## Screening of crystals of three elements by densities of states near the Fermi level

This table brings together the densities of states near the Fermi level of 8 crystals of three elements. The numbers come from calculations with RPBE+D3 in GPAW. We took structures that had already been relaxed with PBE. Mean atomic masses are included for reference. They come from the formulas, not from the calculations.

```
crystal,structure,DOS within 0.2 eV of the Fermi level (states/eV per atom),mean atomic mass (u)
BaAu4Bi2,R-3m,0.326,191.9
BaAu4Sb2,R-3m,0.248,167.0
GaInBi2,R3m,0.128,150.6
BaAu4P2,R-3m,0.218,141.0
Ga2SbP,R-3m,0.440,73.0
Na2InSn,P6_3/mmc,0.515,69.9
Na2AgSn,P6_3/mmc,0.557,68.1
KLaSi4,Pmmm,0.464,48.4
```

Na2AgSn stands out with the highest density of states near the Fermi level in the table (0.557 states/eV per atom), and GaInBi2 has the lowest density of states near the Fermi level (0.128 states/eV per atom). The mean atomic mass and the density of states near the Fermi level pull in opposite directions. A higher mean atomic mass usually means a lower density of states near the Fermi level. An exception to this trend shows up with BaAu4Bi2 and GaInBi2. Although BaAu4Bi2 has the higher mean atomic mass of the two (191.9 u against 150.6 u), its density of states near the Fermi level is higher, at 0.326 states/eV per atom against 0.128 states/eV per atom. The 3 crystals that contain gold have a mean density of states near the Fermi level of 0.264 states/eV per atom, compared with 0.421 states/eV per atom for the rest.